## Point defects in crystals that contain platinum and their calculated defect formation energy and maximum shift of a host atom

This table gives the defect formation energy and maximum shift of a host atom of 12 point defects in crystals that contain platinum, as obtained from MACE-MPA-0 calculations carried out in MACE.

| crystal | crystal structure | defect | defect formation energy (eV) | max. shift of a host atom (Å) |
|---|---|---|---|---|
| PtSnS4 | Imma | Sn-on-Pt antisite, cell of 24 atoms | -0.194 | 0.200 |
| Pt2SiGe | P4mm | Pt-on-Ge antisite, cell of 32 atoms | 0.817 | 0.247 |
| Al2Pt | antifluorite | Pt vacancy, cell of 47 atoms | 0.844 | 0.052 |
| Pt4Os | R-3m | Os vacancy, cell of 34 atoms | 1.134 | 0.115 |
| Cu3Pt | Cu3Au type | Cu vacancy, cell of 31 atoms | 1.212 | 0.031 |
| Zn2Pt | antifluorite | N interstitial, cell of 25 atoms | 2.026 | 1.326 |
| Ni3PtSi2Ge2 | Pm | Si-on-Ni antisite (site 1 of 3), cell of 32 atoms | 2.220 | 0.238 |
| Ni3PtSi4 | Pm | Si-on-Ni antisite (site 2 of 3), cell of 32 atoms | 2.247 | 0.174 |
| InPt6Sb | P4/mmm | In vacancy, cell of 31 atoms | 2.308 | 0.098 |
| PtSn2Se3S3 | – | S-on-Sn antisite (next to 3 S and 3 Se), sheet, cell of 27 atoms | 2.518 | 0.159 |
| CsPt2Se3 | R-3m | Pt-on-Se antisite, cell of 24 atoms | 2.626 | 0.091 |
| Ti2NiPtSi2 | Pmn2_1 | Pt vacancy, cell of 23 atoms | 2.653 | 0.270 |

In this table, the defect formation energy and the maximum shift of a host atom show no clear relation to each other. The maximum shift of a host atom ranges from 0.031 Å for the Cu vacancy in Cu3Pt to 1.326 Å for the N interstitial in Zn2Pt. The energies listed are for neutral defects, where atoms are exchanged with the pure elements.